The table below gives the lattice parameter a and formation energy of 8 crystals of space group Imm2 that contain phosphorus. All values come from PBE calculations carried out in Quantum ESPRESSO.

```
crystal     a (Å)  formation energy (eV/atom)
TaNbAsP      3.38                     -0.7994
Al3SbP2      4.05                     -0.4375
AlGa4PN4     3.34                     -0.4346
Al2InAs2P    4.11                     -0.4303
AlIn4P5      4.14                     -0.3127
AlGaTlP3     4.01                     -0.2534
GaIn4As3P2   4.25                     -0.2505
In3SbAsP     4.43                     -0.1690
```

The lattice parameter a spans a range from 3.34 Å for AlGa4PN4 to 4.43 Å for In3SbAsP. Crystals with a larger lattice parameter a mostly have a higher formation energy as well. One exception concerns Al2InAs2P and AlGaTlP3: Al2InAs2P has the larger lattice parameter a, 4.11 Å compared with 4.01 Å, but its formation energy, -0.4303 eV/atom, is lower than the -0.2534 eV/atom of AlGaTlP3.